Calculations with PBE in VASP 6.6.1 supplied the volume per atom and band gap shown here for 7 crystals of space group R-3. Mean atomic mass is not a calculated result but follows from the chemical formula.

```
crystal,volume per atom (Å³),mean atomic mass (u),band gap (eV)
LiAsF6,12.80,24,5.0
CsAuC2N2,31.51,64,3.8
RbAuC2N2,27.28,56,3.4
KAuC2N2,24.12,48,3.0
NbCuO3,11.82,41,1.2
FeNiC2O6,9.56,23,0.0
TiFeO3,10.52,30,0.0
```

Across the table, volume per atom mostly increases along with band gap, so a larger band gap tends to mean a larger volume per atom. LiAsF6 and RbAuC2N2 run against this tendency: LiAsF6 has the larger band gap of the two (5.0 eV against 3.4 eV), yet its volume per atom is smaller (12.80 Å³ against 27.28 Å³). For KAuC2N2 3.0 eV, RbAuC2N2 3.4 eV, CsAuC2N2 3.8 eV, where one element moves down its group, the band gap goes up at every step. Of the entries, 3 contain oxygen. Their mean band gap is 0.4 eV, against 3.8 eV for the remainder.